Point defects in crystals that contain tungsten: calculated defect formation energy and maximum shift of a host atom

The values in this table were calculated, not taken from elsewhere: defect formation energy and maximum shift of a host atom for 11 point defects in crystals that contain tungsten, from PET-MAD-S 1.6 runs in UPET.

<table>
<tr><th>crystal</th><th>crystal structure</th><th>defect</th><th>defect formation energy (eV)</th><th>max. shift of a host atom (Å)</th></tr>
<tr><td>ZrWC</td><td>P3m1</td><td>Zr-on-W antisite, cell of 27 atoms</td><td>-0.66</td><td>0.08</td></tr>
<tr><td>NbW3</td><td>P4/mmm</td><td>Nb-on-W antisite (next to 8 W), cell of 32 atoms</td><td>0.00</td><td>0.02</td></tr>
<tr><td>NbW2Mo2C5</td><td>P3m1</td><td>W-on-Nb antisite, cell of 40 atoms</td><td>0.45</td><td>0.05</td></tr>
<tr><td>CuW</td><td>P4/mmm</td><td>H interstitial, cell of 33 atoms</td><td>0.48</td><td>0.09</td></tr>
<tr><td>W2Si3Ge</td><td>Amm2</td><td>Ge-on-Si antisite (next to 3 Ge, 2 Si and 5 W), cell of 36 atoms</td><td>0.74</td><td>0.03</td></tr>
<tr><td>TaW2Mo2N5</td><td>P-6m2</td><td>Ta vacancy, cell of 39 atoms</td><td>0.78</td><td>0.10</td></tr>
<tr><td>VW2N3</td><td>Amm2</td><td>N vacancy (next to 4 V and 2 W), cell of 29 atoms</td><td>2.05</td><td>0.05</td></tr>
<tr><td>TiAl6W</td><td>Cmmm</td><td>Ti vacancy, cell of 31 atoms</td><td>2.40</td><td>0.16</td></tr>
<tr><td>TaW3N4</td><td>Amm2</td><td>C interstitial, cell of 25 atoms</td><td>3.44</td><td>0.67</td></tr>
<tr><td>WSi2</td><td>I4/mmm</td><td>F interstitial, cell of 28 atoms</td><td>4.42</td><td>0.36</td></tr>
<tr><td>WP</td><td>WC type</td><td>P interstitial, cell of 37 atoms</td><td>5.42</td><td>0.35</td></tr>
</table>

In terms of maximum shift of a host atom, the C interstitial in TaW3N4 was at the top with 0.67 Å and the Nb-on-W antisite in NbW3 at the bottom with 0.02 Å. There was a general tendency for a higher defect formation energy to go with a larger maximum shift of a host atom. The Ge-on-Si antisite in W2Si3Ge and the Zr-on-W antisite in ZrWC did not fit this. The defect formation energy of the Ge-on-Si antisite in W2Si3Ge was higher (0.74 eV against -0.66 eV), but its maximum shift of a host atom was smaller, 0.03 Å against 0.08 Å.

For the defect energies, the defects were neutral and atoms were exchanged with the pure elements.